## A comparison of minimum direct gaps across crystals that contain hafnium

This table collects calculated minimum direct gaps for 11 crystals that contain hafnium. The calculations were carried out in Quantum ESPRESSO 7.5 with HSE06. Before these calculations, the structures were relaxed using a different method, r2SCAN. The mean atomic mass in the table is not a calculated result, as it follows directly from the chemical formula.

```
crystal,mean atomic mass (u),minimum direct gap (eV)
KHf2AlO6 (P4/mmm),51.9,1.75
LaHfNO2 (Pmma),72.7,2.21
Hf2N2O (I4/mmm),80.2,2.91
HfZnN2 (P3m1),68.0,3.63
Hf3Si3N8 (R3),52.3,3.66
HfTiO4 (P2/c),48.4,5.03
NaLiLa2Hf4O12 (P1),60.7,5.50
Zr3HfO8 (I-42m),48.3,5.71
NaLiSc2Hf4O12 (Pm),51.3,5.81
HfO2 (P4_2/nmc),70.2,5.89
ZrHf3O8 (C222),62.9,5.95
```

In this table there is no clear relationship between the minimum direct gap and the mean atomic mass. ZrHf3O8 comes out with the largest minimum direct gap in the table, 5.95 eV, whilst KHf2AlO6 has the smallest minimum direct gap, 1.75 eV.

HfZnN2 and Hf3Si3N8 have almost the same minimum direct gap (3.63 eV and 3.66 eV), but their mean atomic mass differs clearly, at 68.0 u and 52.3 u. The mean minimum direct gap is 3.10 eV for the 4 crystals that contain nitrogen and 5.09 eV for all the others.